## Crystals of four elements: computed band gap on the k-point mesh and maximum atomic spin moment

We calculated band gap on the k-point mesh and maximum atomic spin moment for 16 crystals of four elements with r2SCAN in VASP, and the results are collected in the table below. The geometries were taken as relaxed with PBE+U, a different method from the one used for these results. Gaps under 0.1 eV are given as zero. The mean atomic mass column is worked out from the formula and is not an output of the calculations.

```
crystal,gap on the k-point mesh (eV),mean atomic mass (u),max. spin moment of an atom (μB)
Ta2MnZn2O8 (C2/c),2.8,52.0,4.5
Zn4FeRhO7 (P6_3/mmc),0.0,40.9,4.1
SrFeCo4O7 (Cmc2_1),0.0,37.8,4.0
CaAl2Fe2O7 (R-3c),2.8,26.5,4.0
KMn3Cr4O12 (Im-3),0.0,30.2,3.8
YMnTeO6 (C2/c),0.8,40.8,3.7
Ti4Mn2Ag3O13 (C2/m),0.0,37.9,3.4
Li3Mn2Ni5O12 (C2),0.3,28.0,3.0
Rb2NaCr3F12 (R-3m),2.2,32.1,2.9
LiCoAgF4 (P2),1.5,35.7,2.8
CoSnAs6O18 (P1),0.7,35.2,2.7
V2Cu3AgF12 (Cmmm),0.0,34.9,1.8
NiAgMo2O8 (C2/c),0.5,40.5,1.7
Cs2Ni3AgF12 (R-3m),0.2,43.2,1.4
ZrV6Pb2O18 (P1),0.6,40.7,1.0
Ca2VSeO6 (I4/m),0.4,30.6,0.9
```

We could not find any clear link between maximum atomic spin moment and band gap on the k-point mesh in these results. Keep in mind that these calculations cannot show whether all of these crystals can be made. Some of them exist only on paper.